### Calculated surface energy, electron affinity and ionisation energy of films that contain nitrogen

The surface energy, electron affinity and ionisation energy given below for 11 films that contain nitrogen were obtained from PBEsol calculations performed with VASP.

| crystal | crystal structure | film | surface energy (J/m²) | electron affinity (eV) | ionisation energy (eV) |
|---|---|---|---|---|---|
| CsCNO(100) | Pnma | 7.8 Å | 0.09 | 1.3 | 5.716 |
| Li4PC2N3(110) | Amm2 | 6.0 Å | 0.16 | 1.7 | 4.747 |
| KSeCN(010) | Pbcm | 10.0 Å | 0.18 | 1.9 | 5.593 |
| Sc3Al2N5(010) | Immm | 8.8 Å | 1.19 | 3.2 | 3.890 |
| Ga2PN(11-20) | P3m1 | 3.5 Å | 0.38 | 3.3 | 5.500 |
| Al2PN(11-20) | R3m | 3.5 Å | 0.53 | 3.3 | 5.921 |
| LuN(001) | rock salt | 14.1 Å | 1.32 | 3.3 | 3.376 |
| GaAl3N4(11-20) | P3m1 | 6.3 Å | 2.25 | 3.4 | 5.875 |
| Al2GaInN4(100) | I-4 | 4.6 Å | 2.28 | 3.5 | 4.367 |
| TaNO(110) | P2_1/c | 3.5 Å | 1.45 | 4.1 | 5.744 |
| Al2GaP2N(11-20) | P3m1 | 5.5 Å | 0.81 | 4.7 | 5.375 |

On the whole, the surface energy tends to be higher where the electron affinity is larger. A comparison of Al2GaP2N(11-20) and GaAl3N4(11-20) runs against this tendency. Al2GaP2N(11-20) has the larger electron affinity of the two (4.7 eV against 3.4 eV), while its surface energy (0.81 J/m²) is lower than that of GaAl3N4(11-20) (2.25 J/m²). A comparison of Ga2PN(11-20) with Sc3Al2N5(010) gives a further counter-example. Despite its larger electron affinity (3.3 eV, against 3.2 eV for Sc3Al2N5(010)), Ga2PN(11-20) shows a surface energy of 0.38 J/m², which is lower than the value of 1.19 J/m² obtained for Sc3Al2N5(010).